Calculations with r2SCAN, carried out in the unnamed code, provided the work function, mean nearest-neighbour distance and density of states near the Fermi level of the 12 films with (010) faces given in the table.

```json
[
  {"crystal": "Zr3TiN2(010)", "crystal structure": "Amm2", "film": "11.5 Å", "work function (eV)": 3.3, "mean nearest-neighbour distance (Å)": 2.172, "DOS within 0.2 eV of the Fermi level (states/eV per atom)": 0.75},
  {"crystal": "Nb4CN(010)", "crystal structure": "P2_1/m", "film": "6.2 Å", "work function (eV)": 3.4, "mean nearest-neighbour distance (Å)": 2.087, "DOS within 0.2 eV of the Fermi level (states/eV per atom)": 0.78},
  {"crystal": "Zr2SiC(010)", "crystal structure": "Pmc2_1", "film": "15.1 Å", "work function (eV)": 3.9, "mean nearest-neighbour distance (Å)": 2.354, "DOS within 0.2 eV of the Fermi level (states/eV per atom)": 0.37},
  {"crystal": "TiNbB2(010)", "crystal structure": "Amm2", "film": "4.9 Å", "work function (eV)": 4.0, "mean nearest-neighbour distance (Å)": 2.036, "DOS within 0.2 eV of the Fermi level (states/eV per atom)": 0.92},
  {"crystal": "TiTaAl4(010)", "crystal structure": "Amm2", "film": "3.9 Å", "work function (eV)": 4.2, "mean nearest-neighbour distance (Å)": 2.740, "DOS within 0.2 eV of the Fermi level (states/eV per atom)": 0.51},
  {"crystal": "Pd2SiGe(010)", "crystal structure": "Pmc2_1", "film": "12.5 Å", "work function (eV)": 4.3, "mean nearest-neighbour distance (Å)": 2.440, "DOS within 0.2 eV of the Fermi level (states/eV per atom)": 0.40},
  {"crystal": "TaNbAl6(010)", "crystal structure": "C2/m", "film": "5.7 Å", "work function (eV)": 4.4, "mean nearest-neighbour distance (Å)": 2.697, "DOS within 0.2 eV of the Fermi level (states/eV per atom)": 0.53},
  {"crystal": "WSiGe(010)", "crystal structure": "Pmmn", "film": "8.1 Å", "work function (eV)": 4.5, "mean nearest-neighbour distance (Å)": 2.578, "DOS within 0.2 eV of the Fermi level (states/eV per atom)": 0.57},
  {"crystal": "TiWO4(010)", "crystal structure": "Cmmm", "film": "10.3 Å", "work function (eV)": 4.6, "mean nearest-neighbour distance (Å)": 1.931, "DOS within 0.2 eV of the Fermi level (states/eV per atom)": 0.67},
  {"crystal": "NbWMo2(010)", "crystal structure": "Cmm2", "film": "9.1 Å", "work function (eV)": 4.6, "mean nearest-neighbour distance (Å)": 2.694, "DOS within 0.2 eV of the Fermi level (states/eV per atom)": 0.75},
  {"crystal": "TaW(010)", "crystal structure": "Cmmm", "film": "9.3 Å", "work function (eV)": 4.8, "mean nearest-neighbour distance (Å)": 2.734, "DOS within 0.2 eV of the Fermi level (states/eV per atom)": 0.74},
  {"crystal": "TiIrO4(010)", "crystal structure": "Cmmm", "film": "12.9 Å", "work function (eV)": 6.1, "mean nearest-neighbour distance (Å)": 1.936, "DOS within 0.2 eV of the Fermi level (states/eV per atom)": 0.46}
]
```

The work function is largest for TiIrO4(010) (6.1 eV) and smallest for Zr3TiN2(010) (3.3 eV). A systematic dependence of the density of states near the Fermi level on the work function cannot be identified from these data.